We ran r2SCAN+D3(BJ)-ATM calculations in the unnamed code for 11 point defects in crystals that contain copper. The table gives the resulting distance to the site's neighbours and change in volume per atom for each of them.

\begin{tabular}{lrrrr}
\hline
crystal & crystal structure & defect & mean distance to neighbours (Å) & change in volume (\%) \\
\hline
CsCuC2 & P4\_2/mmc & N-doped, cell of 32 atoms & 1.192 & -1.1 \\
CuBC4N4 & P-43m & P-doped, cell of 40 atoms & 1.535 & 2.6 \\
Sr2Cu3O5 & Cmmm & S-doped, cell of 40 atoms & 2.090 & 2.7 \\
LaCuO3 & R-3c & S-doped, cell of 40 atoms & 2.123 & 3.2 \\
CaCu2O3 & Pmmn & Bi-doped, cell of 48 atoms & 2.237 & 2.7 \\
Cu3PSe4 & I-42m & Ge-doped, cell of 32 atoms & 2.382 & 0.8 \\
CuSbS2 & Pnma & 12.5\% Ti & 2.415 & 0.4 \\
Ca3Zn2Cu2P4 & P-3m1 & Sb-doped, cell of 33 atoms & 2.504 & 2.7 \\
SrCuP & P6\_3/mmc & Te-doped, cell of 24 atoms & 2.607 & 3.4 \\
Cu2GeSe3 & Imm2 & Bi-doped, cell of 30 atoms & 2.611 & 2.2 \\
GaCuSe2 & I-42d & Tl-doped, cell of 32 atoms & 2.651 & 2.1 \\
\hline
\end{tabular}

For these crystals, the change in volume per atom and the distance to the site's neighbours appear to be unrelated.